# Calculated density, maximum zone-centre phonon frequency without LO shift and volume per atom of crystals of two elements

The following table gives the calculated density, maximum zone-centre phonon frequency without LO shift and volume per atom of 11 crystals of two elements. The calculations were carried out with PET-OMat-S+D3(BJ) in UPET 0.3.1. The mean atomic mass is included for comparison. It is obtained from the formula rather than from the calculations.

\begin{tabular}{lrrrr}
\hline
crystal & density (g/cm³) & mean atomic mass (u) & max. phonon at Γ, no LO shift (cm⁻¹) & volume per atom (Å³) \\
\hline
CrSi2 (P6\_422) & 5.23 & 36.1 & 489.40 & 11.5 \\
SiS2 (P3\_121) & 2.46 & 30.7 & 540.39 & 20.8 \\
CuCl2 (C2/m) & 3.54 & 44.8 & 291.34 & 21.0 \\
BaO (rock salt) & 5.89 & 76.7 & 106.39 & 21.6 \\
InS (C2/m) & 5.43 & 73.4 & 286.76 & 22.4 \\
AgBr (rock salt) & 6.64 & 93.9 & 88.98 & 23.5 \\
AlSe (P-6m2) & 3.59 & 53.0 & 455.38 & 24.5 \\
CdCl2 (R-3m) & 4.03 & 61.1 & 220.98 & 25.2 \\
ZnTe (wurtzite) & 5.68 & 96.5 & 184.51 & 28.2 \\
Tl2Te5 (I4/m) & 7.36 & 149.5 & 149.89 & 33.7 \\
KBr (rock salt) & 2.79 & 59.5 & 116.45 & 35.4 \\
\hline
\end{tabular}

Of all entries, the maximum zone-centre phonon frequency without LO shift of SiS2 is the highest, with 540.39 cm⁻¹. The maximum zone-centre phonon frequency without LO shift of AgBr is the lowest, with 88.98 cm⁻¹. Crystals with a higher maximum zone-centre phonon frequency without LO shift tend to have a lower mean atomic mass. The tendency does not hold for InS and KBr. Here InS has the higher maximum zone-centre phonon frequency without LO shift (286.76 cm⁻¹, against 116.45 cm⁻¹ for KBr), but its mean atomic mass, 73.4 u, is higher than the 59.5 u found for KBr. Another deviation is observed for ZnTe and BaO. Of the two, the higher maximum zone-centre phonon frequency without LO shift belongs to ZnTe, at 184.51 cm⁻¹ against 106.39 cm⁻¹, whereas the mean atomic mass of ZnTe is higher, at 96.5 u against 76.7 u.